# A table of surface energy and mean nearest-neighbour distance for films with (100) faces

The table below lists the surface energy and mean nearest-neighbour distance of 15 films with (100) faces, all calculated with PET-OMAD-S in UPET.

| crystal | crystal structure | film | surface energy (J/m²) | mean nearest-neighbour distance (Å) |
|---|---|---|---|---|
| Sc4AlN5(100) | C2/m | 18.0 Å | 3.42 | 2.106 |
| TaMo(100) | Cmmm | 8.0 Å | 3.35 | 2.665 |
| WSi2(100) | I4/mmm | 6.5 Å | 2.84 | 2.550 |
| IrW(100) | Pmma | 4.4 Å | 2.72 | 2.584 |
| TiSi(100) | Cmmm | 14.5 Å | 1.65 | 2.621 |
| Zr2Sb(100) | I4/mmm | 8.2 Å | 1.56 | 2.909 |
| Hf2TiN3(100) | C2/m | 6.6 Å | 1.53 | 2.151 |
| PdPtSi2(100) | Pmn2_1 | 3.5 Å | 1.43 | 2.391 |
| YGa2Pt2(100) | I4/mmm | 8.3 Å | 1.40 | 2.557 |
| InAu3(100) | I4/mmm | 6.2 Å | 0.99 | 2.870 |
| VO2(100) | P4_2/mnm | 4.6 Å | 0.86 | 1.782 |
| AlGa(100) | C2/m | 18.9 Å | 0.68 | 2.823 |
| Ag2GeO3(100) | Pmmn | 9.1 Å | 0.62 | 1.884 |
| Zn2CdSeS2(100) | Imm2 | 3.9 Å | 0.35 | 2.296 |
| Ga2AsCl(100) | Pmn2_1 | 6.0 Å | 0.30 | 2.331 |

There is no obvious link between mean nearest-neighbour distance and surface energy among these crystals. The 3 crystals that contain gallium have a mean surface energy of 0.79 J/m². The rest average 1.78 J/m². The highest surface energy in the table belongs to Sc4AlN5(100) (3.42 J/m²). The lowest surface energy belongs to Ga2AsCl(100) (0.30 J/m²).